Calculated elastic constant C12 and minimum optical phonon frequency of crystals that contain tin

The table lists elastic constant C12 and minimum optical phonon frequency for 7 crystals that contain tin, calculated with SevenNet-0 in SevenNet.

| crystal | structure | C12 (GPa) | min. optical phonon at Γ (cm⁻¹) |
|---|---|---|---|
| Ge11Sn | P3m1 | 30.59 | 19.40 |
| HfCd2SnO6 | R3 | 132.64 | 77.73 |
| CdSnO3 | R3c | 136.15 | 91.02 |
| Co3NiSiSn | P3m1 | 217.81 | 105.10 |
| Cu2SnPbTe4 | I-4 | 33.65 | 27.91 |
| Zr2SnPbO6 | P4/mmm | 96.75 | -181.43 |
| CsLaSn2O6 | P4/mmm | 93.93 | -30.64 |

Crystals with a higher minimum optical phonon frequency tend to have a higher elastic constant C12. Not every pair fits. Although the minimum optical phonon frequency of Ge11Sn is higher than that of Zr2SnPbO6 (19.40 cm⁻¹, -181.43 cm⁻¹), its elastic constant C12, 30.59 GPa, is lower than the 96.75 GPa of Zr2SnPbO6. Of all entries, Co3NiSiSn reaches the highest elastic constant C12, 217.81 GPa, while Ge11Sn has the lowest elastic constant C12, 30.59 GPa.

The phonon table gives imaginary frequencies with a minus sign. Their presence means that the structure is not stable in this form.